### Density, mean nearest-neighbour distance and formation energy of crystals of space group Pmmn

The density, mean nearest-neighbour distance and formation energy of 18 crystals of space group Pmmn were calculated with VASP 6.6.1 at the LDA level and are collected in the table.

| crystal | density (g/cm³) | mean nearest-neighbour distance (Å) | formation energy (eV/atom) |
|---|---|---|---|
| YScN2 | 5.386 | 2.27 | -2.1523 |
| Hf2CN | 13.730 | 2.24 | -1.6865 |
| Ag2PdSn | 10.984 | 2.77 | -0.2190 |
| Ti2CN | 5.378 | 2.10 | -1.5940 |
| Ti3Cu2Ag | 7.369 | 2.57 | -0.1097 |
| Ti3AlCu2 | 5.853 | 2.57 | -0.2085 |
| Nb2Se5 | 4.890 | 2.39 | -0.3715 |
| Ta2O5 | 7.706 | 1.92 | -3.1819 |
| MgSn | 5.132 | 3.00 | -0.1198 |
| ZrTiSi2 | 5.101 | 2.59 | -0.6459 |
| Nb2O5 | 4.646 | 1.86 | -3.0401 |
| ZrGeO4 | 6.166 | 1.94 | -2.7335 |
| Ti3Cu2Ru | 7.544 | 2.51 | -0.1891 |
| Nb2S5 | 3.350 | 2.26 | -0.7307 |
| ZrNbO4 | 6.596 | 2.06 | -3.3320 |
| PdSi | 8.137 | 2.48 | -0.5210 |
| InBi | 9.534 | 3.08 | -0.0094 |
| ZrTiSi4 | 4.666 | 2.51 | -0.7075 |

The highest formation energy belongs to InBi (-0.0094 eV/atom), the lowest formation energy to ZrNbO4 (-3.3320 eV/atom). In most cases a crystal with a higher formation energy also has a larger mean nearest-neighbour distance. One exception is Ti3Cu2Ru, whose formation energy of -0.1891 eV/atom is higher than the -0.6459 eV/atom of ZrTiSi2, whilst its mean nearest-neighbour distance, 2.51 Å, is smaller than 2.59 Å. Of the crystals listed, 4 contain oxygen. Their mean formation energy is -3.0719 eV/atom, compared with -0.6618 eV/atom for the rest.